The following table holds 7 crystals of space group Pmn2_1 together with their mean nearest-neighbour distance, minimum direct gap, effective hole mass and effective electron mass, all calculated by me with SCAN in VASP.

```
crystal    mean nearest-neighbour distance (Å)  minimum direct gap (eV)  hole mass (mₑ)  electron mass (mₑ)
SnSiO4                                    1.85                    2.808             1.5               0.321
TiSiO4                                    1.82                    2.001             1.7               1.238
Ga2AsP                                    2.38                    1.143             0.2               0.166
Al2SbAs                                   2.51                    1.114             0.3               0.339
GaAgHg2S4                                 2.38                    0.506             0.2               0.075
InBAsP                                    2.13                    0.483             0.2               0.339
In2AsP                                    2.57                    0.441             0.1               0.036
```

The mean nearest-neighbour distance and the effective hole mass tend to move in opposite directions: where the mean nearest-neighbour distance is larger, the effective hole mass is mostly smaller. One counterexample is Al2SbAs compared with InBAsP. Its mean nearest-neighbour distance is larger (2.51 Å versus 2.13 Å), while its effective hole mass is larger (0.3 mₑ versus 0.2 mₑ). I find the largest mean nearest-neighbour distance for In2AsP (2.57 Å) and the smallest for TiSiO4 (1.82 Å).